Minimum direct gaps of crystals that contain sulfur

This table covers 7 crystals that contain sulfur. The columns give minimum direct gaps, calculated with HSE06 in VASP. Before these calculations, the structures had been relaxed with PBEsol. The mean atomic mass comes from the formula, not from the calculations.

\begin{tabular}{lrr}
\hline
crystal & minimum direct gap (eV) & mean atomic mass (u) \\
\hline
Tl4Au6S5 (P31m) & 1.53 & 144 \\
CdPbS2 (P3m1) & 2.58 & 96 \\
ZrTiPb2S6 (Amm2) & 1.75 & 75 \\
ScAgS2 (R3m) & 3.06 & 54 \\
ZrSO (P4/nmm) & 1.55 & 46 \\
Cd2SeSO8 (Amm2) & 4.52 & 39 \\
Na2S (antifluorite) & 3.54 & 26 \\
\hline
\end{tabular}

The minimum direct gap is largest for Cd2SeSO8 (4.52 eV) and smallest for Tl4Au6S5 (1.53 eV). Crystals with a larger minimum direct gap mostly have a lower mean atomic mass. CdPbS2 does not follow this. Its minimum direct gap is larger than that of ZrSO, 2.58 eV against 1.55 eV. Yet its mean atomic mass is higher: 96 u against 46 u. The minimum direct gap is almost equal for Tl4Au6S5 (1.53 eV) and ZrSO (1.55 eV). The mean atomic mass is not: 144 u for Tl4Au6S5, 46 u for ZrSO.